### Calculated band gaps for a set of crystals of space group Cm

I calculated the band gaps of 8 crystals of space group Cm with PBE+D3 in GPAW 26.7.0. The results are in the table. These values rest on structures relaxed with PBEsol. The mean atomic mass column comes from the formula, not from the calculations.

| crystal | mean atomic mass (u) | band gap (eV) |
|---|---|---|
| In2SiGeO7 | 40.2 | 2.6 |
| Al4AsP3 | 34.5 | 1.5 |
| Ga4AsP3 | 55.8 | 1.5 |
| InAlN2 | 42.5 | 1.2 |
| Ga2InN3 | 49.4 | 0.7 |
| In4AsP3 | 78.4 | 0.4 |
| Cd3Hg2Te4S | 128.1 | 0.0 |
| Ga3InSbAs3 | 83.8 | 0.0 |

On the whole, the mean atomic mass is lower where the band gap is larger. An exception is Ga4AsP3: its band gap is larger than that of InAlN2 (1.5 eV against 1.2 eV), yet its mean atomic mass is higher (55.8 u against 42.5 u).